Results: density and volume per atom of crystals that contain zinc

For 11 crystals that contain zinc, the density and volume per atom were computed with PBE+D4 using VASP, and the results are collected in the following table. No calculation is involved in the mean atomic mass, which is determined by the formula.

| crystal | density (g/cm³) | volume per atom (Å³) | mean atomic mass (u) |
|---|---|---|---|
| ZnCdO2 (P3m1) | 6.11 | 14.3 | 52 |
| Li2ZnAl (F-43m) | 3.05 | 14.5 | 27 |
| ZnSe (P4/nmm) | 5.53 | 21.7 | 72 |
| HgZnTe2 (P-4m2) | 6.87 | 31.5 | 130 |
| ZnCd5O6 (P-3m1) | 7.85 | 12.7 | 60 |
| ZnH2O2 (P-3m1) | 4.06 | 8.1 | 20 |
| Zn2Cd2SeS3 (P3m1) | 4.77 | 23.1 | 66 |
| ZnTe (zinc blende) | 5.68 | 28.2 | 96 |
| Zn3Ag (P-6m2) | 8.40 | 15.0 | 76 |
| ZnSe (zinc blende) | 5.28 | 22.7 | 72 |
| ZnSe (NiAs type) | 6.38 | 18.8 | 72 |

Of the crystals listed, HgZnTe2 has the largest volume per atom, 31.5 Å³, and ZnH2O2 has the smallest volume per atom, 8.1 Å³. The mean atomic masses roughly follow the volumes per atom, with the higher mean atomic masses found mostly among the crystals of larger volume per atom. A counterexample is Zn2Cd2SeS3, whose volume per atom (23.1 Å³) is larger than that of Zn3Ag (15.0 Å³) but whose mean atomic mass (66 u) is lower than the value for Zn3Ag (76 u). For Li2ZnAl and ZnCd5O6, the tendency is not followed either. Li2ZnAl is found to have the larger volume per atom of the two (14.5 Å³ and 12.7 Å³, respectively), whereas the mean atomic mass calculated for Li2ZnAl (27 u) is lower than that calculated for ZnCd5O6 (60 u). The 3 crystals that contain oxygen have a mean volume per atom of 11.7 Å³, against 21.9 Å³ for the rest.